Calculations with r2SCAN, run in the unnamed code, provide the mean nearest-neighbour distance and band gap of the 14 crystals that contain yttrium in the table below.

\begin{tabular}{lrr}
\hline
crystal & mean nearest-neighbour distance (Å) & band gap (eV) \\
\hline
YAl3O6 (Cm) & 1.83 & 4.702 \\
Y3InO6 (R3) & 2.19 & 4.264 \\
CeYCo6B4 (P6/mmm) & 2.21 & 0.000 \\
LaY3O6 (P3m1) & 2.31 & 4.493 \\
YRu2P2 (I4/mmm) & 2.49 & 0.000 \\
YGe3 (Cmcm) & 2.60 & 0.000 \\
Cs2YCuCl6 (Fm-3m) & 2.79 & 2.881 \\
YIr2 (cubic Laves) & 2.82 & 0.000 \\
YAuSn (P6\_3mc) & 2.87 & 0.000 \\
Y3Ag4 (R-3) & 2.93 & 0.000 \\
Y3ScCu4 (Im-3m) & 2.95 & 0.000 \\
Y6ZnAg (P-6m2) & 3.26 & 0.000 \\
Y6MgAg (P-6m2) & 3.36 & 0.000 \\
ThY3 (Cu3Au type) & 3.59 & 0.000 \\
\hline
\end{tabular}

In most cases, a crystal with a larger band gap shows a smaller mean nearest-neighbour distance. The tendency does not hold for Cs2YCuCl6 and CeYCo6B4. Although Cs2YCuCl6 has a larger band gap (2.881 eV against 0.000 eV), its mean nearest-neighbour distance is larger than that of CeYCo6B4 (2.79 Å against 2.21 Å). The smallest mean nearest-neighbour distance belongs to YAl3O6 (1.83 Å), the largest mean nearest-neighbour distance to ThY3 (3.59 Å).